The values in the following table are density, lattice parameter a and density of states near the Fermi level for 19 crystals of the CsCl type, all computed with rSCAN in VASP.

```
crystal  density (g/cm³)  a (Å)  DOS within 0.2 eV of the Fermi level (states/eV per atom)
ZrTi                 5.8  3.413                                                        2.1
IrMo                15.6  3.129                                                        1.8
TiNi                 6.6  2.988                                                        1.3
VPt                 13.5  3.114                                                        1.3
VRh                  9.2  3.032                                                        1.2
LaMg                 4.3  3.971                                                        1.0
LaZn                 6.4  3.748                                                        1.0
ZnRe                15.2  3.017                                                        0.8
YHg                  9.4  3.709                                                        0.8
HfPt                17.1  3.308                                                        0.7
ScNi                 5.5  3.147                                                        0.6
YAg                  6.9  3.626                                                        0.6
GeSe                 6.1  3.458                                                        0.6
MnNi                 7.6  2.915                                                        0.5
SnSe                 6.7  3.659                                                        0.5
AlNi                 6.1  2.858                                                        0.4
FeCo                 8.4  2.832                                                        0.4
PbSe                 9.0  3.752                                                        0.4
InPd                10.5  3.271                                                        0.3
```

There is no clear link between density and lattice parameter a in this set. The largest lattice parameter a in the table belongs to LaMg (3.971 Å), the smallest to FeCo (2.832 Å).